### Survey of formation energy and mean nearest-neighbour distance across crystals that contain protactinium

This table gives the formation energy and mean nearest-neighbour distance of 11 crystals that contain protactinium. The values are results of calculations with PBEsol in the unnamed plane-wave code.

```json
[
  {"crystal": "PaC2 (I4/mmm)", "formation energy (eV/atom)": -0.30, "mean nearest-neighbour distance (Å)": 1.6950},
  {"crystal": "PaInRu2 (Heusler)", "formation energy (eV/atom)": -0.33, "mean nearest-neighbour distance (Å)": 2.8584},
  {"crystal": "PaPt3 (P6_3/mmc)", "formation energy (eV/atom)": -1.01, "mean nearest-neighbour distance (Å)": 2.8238},
  {"crystal": "PaN (wurtzite)", "formation energy (eV/atom)": -1.18, "mean nearest-neighbour distance (Å)": 2.1856},
  {"crystal": "Pa4S7O (P-43m)", "formation energy (eV/atom)": -1.78, "mean nearest-neighbour distance (Å)": 2.6795},
  {"crystal": "PaSO (half-Heusler)", "formation energy (eV/atom)": -2.15, "mean nearest-neighbour distance (Å)": 2.5815},
  {"crystal": "Pa2SO3 (Pn-3m)", "formation energy (eV/atom)": -2.70, "mean nearest-neighbour distance (Å)": 2.4641},
  {"crystal": "PaBa2LaO6 (Fm-3m)", "formation energy (eV/atom)": -3.26, "mean nearest-neighbour distance (Å)": 2.3774},
  {"crystal": "PaBa2NdO6 (Fm-3m)", "formation energy (eV/atom)": -3.28, "mean nearest-neighbour distance (Å)": 2.3633},
  {"crystal": "PaBa2YO6 (Fm-3m)", "formation energy (eV/atom)": -3.39, "mean nearest-neighbour distance (Å)": 2.3486},
  {"crystal": "PaYO4 (I4_1/amd)", "formation energy (eV/atom)": -3.80, "mean nearest-neighbour distance (Å)": 2.2877}
]
```

In this table, the mean nearest-neighbour distance and the formation energy show no clear relation.